Volume per atom and formation energy for a set of crystals that contain lead

The volume per atom and formation energy in the following table were computed in VASP with PBEsol, for 15 crystals that contain lead.

```
crystal	volume per atom (Å³)	formation energy (eV/atom)
NaLaPb2O6 (P4/mmm)	14.9	-1.611
CdPb2H6 (I4/mmm)	12.1	0.393
Nb3Pb (Cu3Au type)	18.6	0.147
CdCu2Pb (Heusler)	17.7	0.254
Sn2Pb2Se3S (I4/mmm)	26.8	-0.487
Si2Ge3Pb2C (Fmm2)	22.4	0.425
GeSnPb3C3 (Pmm2)	20.4	1.120
SnPbO3 (Pnma)	13.5	-1.499
Zn2SnPb2S5 (R3m)	21.2	-0.476
GePbTeSe (P4/mmm)	27.9	-0.171
SnPb2O6 (C2/m)	12.8	-1.101
Cd5PbTeSe2S3 (Cm)	28.8	-0.472
ZnPb4Te5 (C2/m)	31.1	-0.302
ZnHgPbS3 (P3m1)	25.6	-0.371
Pb5Br8Cl2 (P4/n)	29.3	-1.073
```

Knowing the formation energy of one of these crystals doesn't tell you much about its volume per atom.